The density and formation energy shown here for 9 crystals of two elements were obtained by calculation, with PBEsol as the method and the unnamed code as the program. The column for mean atomic mass is determined by the formula alone, not by the calculations.

| crystal | density (g/cm³) | formation energy (eV/atom) | mean atomic mass (u) |
|---|---|---|---|
| TiAl3 (P4/mmm) | 3.3 | -0.18 | 32 |
| TiAl (P-3m1) | 3.8 | -0.15 | 37 |
| Mo2P3 (P-6m2) | 6.2 | -0.64 | 57 |
| ZrCr2 (P6_3/mmc) | 7.4 | -0.02 | 65 |
| PbO2 (Pbcn) | 9.7 | -0.88 | 80 |
| TiIn (Pmma) | 7.3 | -0.15 | 81 |
| Ge4Sn (Imm2) | 5.4 | 0.03 | 82 |
| Al3Au5 (Cmmm) | 13.6 | -0.30 | 133 |
| AgBi2 (Cmcm) | 10.5 | 0.08 | 175 |

- No crystal in the table exceeds Al3Au5 in density, which reaches 13.6 g/cm³ there, and none falls below TiAl3, at 3.3 g/cm³.
- If we compare the mean atomic mass with the density, we find that the two rise together for the most part.
- The tendency does not always hold. For Ge4Sn the mean atomic mass is 82 u, for ZrCr2 it is 65 u. The density of Ge4Sn is 5.4 g/cm³, which is lower than the 7.4 g/cm³ of ZrCr2.
- The density of Ge4Sn is below that of ZrCr2 even though its atoms are heavier on average. This is explained entirely by the volume per atom, which is 25.06 Å³ for Ge4Sn and 14.61 Å³ for ZrCr2, since density is mean atomic mass over that volume.
- If we separate out the 3 crystals that contain titanium, their mean density is 4.8 g/cm³, against 8.8 g/cm³ for the rest.